### Formation energy, elastic constant C33, shear modulus and elastic constant C11 of crystals of three elements: calculated values

For each of 10 crystals of three elements, the table gives the formation energy, elastic constant C33, shear modulus and elastic constant C11 as calculated with PBE+D4 in CP2K.

| crystal | structure | formation energy (eV/atom) | C33 (GPa) | shear modulus (GPa) | C11 (GPa) |
|---|---|---|---|---|---|
| Al3AsP2 | I-4m2 | −0.55 | 124 | 46 | 154.1 |
| Al2AsP | R3m | −0.51 | 159 | 45 | 148.8 |
| Al3SbAs2 | I-4m2 | −0.28 | 97 | 37 | 122.1 |
| In3AsP2 | I-4m2 | −0.19 | 87 | 29 | 107.0 |
| ZnHgS2 | P-4m2 | −0.57 | 86 | 21 | 100.3 |
| Al4BiSb3 | P-4m2 | −0.03 | 77 | 29 | 96.0 |
| GaInS2 | P-6m2 | −0.67 | 49 | 21 | 93.0 |
| Ga2TeSe | P-6m2 | −0.46 | 39 | 19 | 80.1 |
| La2Se2S | P-6m2 | −1.79 | 124 | 10 | 75.5 |
| In2SeS | P-6m2 | −0.56 | 41 | 17 | 70.3 |

Crystals with a higher elastic constant C33 mostly have a higher elastic constant C11 as well. Against this trend, La2Se2S has an elastic constant C11 of 75.5 GPa, which is lower than the 100.3 GPa of ZnHgS2, although its elastic constant C33 of 124 GPa is higher than the 86 GPa of ZnHgS2. Of the crystals in the table, Al2AsP has the highest elastic constant C33, at 159 GPa, and Ga2TeSe has the lowest elastic constant C33, at 39 GPa.